The change in volume per atom and distance to the site's neighbours of 6 point defects in crystals that contain silicon were computed at the PBEsol level with VASP. The table below collects the results.

| crystal | crystal structure | defect | change in volume (%) | mean distance to neighbours (Å) |
|---|---|---|---|---|
| Si5C | P2/m | O-doped, cell of 24 atoms | 4.5 | 1.456 |
| MoSi4C5 | R3m | 6.67% N | -0.6 | 1.936 |
| Si | R-3 | 12.5% As | 2.5 | 2.454 |
| CoSi | P2_13 | 25% Al | 2.7 | 2.546 |
| CaSiGe | R3m | 6.25% Sb | 0.7 | 2.626 |
| Si2GeC | P-4m2 | 25% Bi | 3.8 | 2.640 |

- The calculated distance to the site's neighbours was largest for Si2GeC with 25% Bi (2.640 Å) and smallest for O-doped Si5C (1.456 Å).
- Comparing change in volume per atom with distance to the site's neighbours for these crystals gave no clear tendency in either direction.
- Averaged over the 3 crystals that contain carbon, the distance to the site's neighbours was 2.011 Å. For the remaining crystals the mean was 2.542 Å.